Calculated mean nearest-neighbour distance and surface energy for films with (11-20) faces

The table covers 17 films with (11-20) faces. Its columns give the mean nearest-neighbour distance and surface energy, computed with MACE-MPA-0 in MACE 0.3.16.

```
crystal             crystal structure    film  mean nearest-neighbour distance (Å)  surface energy (J/m²)
Zn2Cd2HgS5(11-20)                 R3m   8.1 Å                                 2.42                  0.252
Ba2N(11-20)                      R-3m   9.8 Å                                 2.56                  0.254
GaInSbP(11-20)                    R3m   6.3 Å                                 2.53                  0.309
AlInSbP(11-20)                    R3m   6.3 Å                                 2.50                  0.336
Al2Ga2InSb5(11-20)                R3m   4.5 Å                                 2.67                  0.387
Si6SnPb(11-20)                    R3m  12.3 Å                                 2.45                  0.630
ZnCdO2(11-20)                    P3m1   5.1 Å                                 1.99                  0.681
AlGa2AsP2(11-20)                 P3m1   7.9 Å                                 2.36                  0.689
Si3C(11-20)                       R3m   3.4 Å                                 1.92                  0.858
ScInCu2O4(11-20)                P-3m1   5.0 Å                                 1.90                  0.980
AlInO3(11-20)                     R3m  11.5 Å                                 1.91                  1.103
AlGaO3(11-20)                     R3m   7.7 Å                                 1.85                  1.272
AlCuO2(11-20)                P6_3/mmc   7.2 Å                                 1.84                  1.289
BeO(11-20)                   wurtzite   8.1 Å                                 1.60                  1.501
CoPd(11-20)                   WC type   6.6 Å                                 2.46                  1.616
VReB4(11-20)                    P-6m2   4.3 Å                                 1.86                  2.808
ZrWC2(11-20)                    P-6m2   6.2 Å                                 2.13                  2.852
```

Compare the surface energy with the mean nearest-neighbour distance. In most cases the crystal whose surface energy is higher has the smaller mean nearest-neighbour distance. CoPd(11-20) and Si3C(11-20) break the pattern. With 1.616 J/m² against 0.858 J/m², CoPd(11-20) has the higher surface energy. Its mean nearest-neighbour distance of 2.46 Å is larger than the 1.92 Å of Si3C(11-20). Likewise, compare ZrWC2(11-20) with AlGaO3(11-20). With 2.852 J/m², ZrWC2(11-20) has the higher surface energy, while AlGaO3(11-20) has 1.272 J/m². Still, the mean nearest-neighbour distance of ZrWC2(11-20) is larger: 2.13 Å, whereas AlGaO3(11-20) has 1.85 Å. The mean nearest-neighbour distance ranges from 1.60 Å for BeO(11-20) to 2.67 Å for Al2Ga2InSb5(11-20).